The table lists the longitudinal speed of sound, Debye temperature and linear thermal expansion coefficient at 300 K of 7 crystals that contain sodium, calculated with PET-OMAD-S in UPET.

| crystal | structure | longitudinal speed of sound (km/s) | elastic Debye temperature (K) | linear thermal expansion at 300 K (×10⁻⁶/K) |
|---|---|---|---|---|
| NaPt2 | cubic Laves | 4.25 | 304 | 9.3 |
| NaZn2 | cubic Laves | 3.82 | 275 | 37.2 |
| Na2MgZnAs2 | P-4m2 | 4.18 | 287 | 25.6 |
| NaLiSe | half-Heusler | 4.03 | 237 | 23.3 |
| NaLi3Te2 | Pn-3m | 3.51 | 198 | 23.2 |
| K3NaMg4Sb4 | I4mm | 3.57 | 218 | 23.9 |
| NaLi5 | P-62m | 4.92 | 275 | 30.0 |

No clear relation between longitudinal speed of sound and linear thermal expansion coefficient at 300 K was seen in this table. At 37.2 ×10⁻⁶/K, NaZn2 showed the largest linear thermal expansion coefficient at 300 K of the table. NaPt2 showed the smallest linear thermal expansion coefficient at 300 K, at 9.3 ×10⁻⁶/K.